# Bulk modulus, volume per atom and density for a set of crystals of space group R32 that contain oxygen

For 12 crystals of space group R32 that contain oxygen, we calculated bulk modulus, volume per atom and density with MACE-MPA-0+D3(BJ), using MACE 0.3.16. The results are given in the following table.

| crystal | bulk modulus (GPa) | volume per atom (Å³) | density (g/cm³) |
|---|---|---|---|
| LuGaO3 | 185.39 | 11.61 | 8.371 |
| GaBiO3 | 148.28 | 13.06 | 8.309 |
| YInO3 | 149.51 | 13.95 | 5.991 |
| ScGa3O6 | 193.09 | 10.30 | 5.644 |
| YGaO3 | 166.24 | 12.25 | 5.600 |
| YAlO3 | 181.04 | 11.51 | 4.729 |
| YScO3 | 154.48 | 13.18 | 4.583 |
| ScAlO3 | 197.83 | 10.12 | 3.935 |
| MgSiO3 | 215.01 | 8.74 | 3.816 |
| PrSc3B4O12 | 143.50 | 11.15 | 3.807 |
| SrTi2B2O7 | 75.03 | 15.81 | 2.775 |
| SrSc2B2O7 | 73.05 | 16.69 | 2.579 |

When the crystals are compared pairwise, the one with the larger volume per atom mostly has the lower bulk modulus. An exception is found in YGaO3 and PrSc3B4O12. The volume per atom is 12.25 Å³ for YGaO3 and 11.15 Å³ for PrSc3B4O12, so YGaO3 has the larger volume per atom, while its bulk modulus, 166.24 GPa, is higher than that of PrSc3B4O12, 143.50 GPa. Averaged over the 3 crystals that contain boron, the bulk modulus is 97.19 GPa. For the remaining crystals the average is 176.76 GPa. Each step down the group in the series YAlO3 181.04 GPa, YGaO3 166.24 GPa, YInO3 149.51 GPa brings a lower value of the bulk modulus.